We calculated the band gap and density of 7 crystals that contain lead with PBE in Quantum ESPRESSO 7.5 and give the results in the table.

| crystal | band gap (eV) | density (g/cm³) |
|---|---|---|
| Ba3PbO (Pm-3m) | 0.000 | 6.3 |
| Si5GePb2 (Cmm2) | 0.000 | 5.1 |
| GePbSeS (P4/mmm) | 0.000 | 6.4 |
| SnPbSeO2 (P4/mmm) | 0.000 | 7.7 |
| TiRuPb2O6 (P4/mmm) | 0.000 | 8.8 |
| MgGe2PbN4 (Cm) | 1.291 | 6.2 |
| Ba4Hf5PbO15 (P4/mmm) | 3.362 | 8.5 |

The density ranges from 5.1 g/cm³ for Si5GePb2 up to 8.8 g/cm³ for TiRuPb2O6. There is no clear connection here between the density and the band gap. Averaged over the 3 crystals that contain germanium, the density is 5.9 g/cm³. Over the rest it is 7.8 g/cm³. Not all of these crystals are necessarily possible to make. The calculations do not settle that, and some exist only on paper.